## Crystals of space group R-3c: calculated longitudinal speed of sound and elastic constant C44

The values in the table below are the longitudinal speed of sound and elastic constant C44 of 9 crystals of space group R-3c, calculated with r2SCAN using VASP.

\begin{tabular}{lrr}
\hline
crystal & longitudinal speed of sound (km/s) & C44 (GPa) \\
\hline
InF3 & 3.333 & 41.98 \\
WO3 & 4.473 & 56.66 \\
GaF3 & 5.108 & 76.28 \\
TeO3 & 6.523 & 186.38 \\
AlF3 & 6.592 & 89.16 \\
Ga2O3 & 7.586 & 88.30 \\
SeO3 & 7.827 & 217.76 \\
SO3 & 10.865 & 309.43 \\
Al2O3 & 11.011 & 154.08 \\
\hline
\end{tabular}

The elastic constant C44 and the longitudinal speed of sound broadly go together here, so that a higher elastic constant C44 usually comes with a higher longitudinal speed of sound. Not every pair fits, though. TeO3 has an elastic constant C44 of 186.38 GPa and Ga2O3 one of 88.30 GPa, so TeO3 is the one with the higher elastic constant C44, and still its longitudinal speed of sound of 6.523 km/s is lower than the 7.586 km/s of Ga2O3.